The density, mean nearest-neighbour distance and band gap of crystals of space group Cm that contain oxygen

The table below lists the density, mean nearest-neighbour distance and band gap of 12 crystals of space group Cm that contain oxygen. All values were calculated with LDA in VASP.

| crystal | density (g/cm³) | mean nearest-neighbour distance (Å) | band gap (eV) |
|---|---|---|---|
| MnPdSeO | 7.778 | 2.0504 | 0.0 |
| GaInCd3SnO8 | 6.938 | 2.0386 | 0.4 |
| Ga2Cd3SnO8 | 6.885 | 2.0070 | 0.5 |
| HfTi2WO8 | 6.527 | 1.8889 | 0.0 |
| CdCu5O6 | 6.464 | 1.9231 | 0.0 |
| Sc2Cd3SiO8 | 5.644 | 1.9686 | 1.2 |
| Al3In2CuO8 | 5.540 | 1.8727 | 0.0 |
| In2SiGeO7 | 5.502 | 1.7528 | 2.6 |
| TiZnTeO6 | 5.462 | 1.8556 | 1.6 |
| Y2HfSiO7 | 5.356 | 1.8400 | 4.6 |
| TiNb2VO8 | 4.636 | 1.8811 | 0.0 |
| Ge4SN4O | 4.600 | 1.8365 | 2.7 |

As a general tendency, the mean nearest-neighbour distance and the density rise together: crystals whose mean nearest-neighbour distance is larger usually have a higher density. One exception is TiNb2VO8 compared with In2SiGeO7: its mean nearest-neighbour distance is larger, 1.8811 Å against 1.7528 Å, but its density of 4.636 g/cm³ is lower than the 5.502 g/cm³ of In2SiGeO7.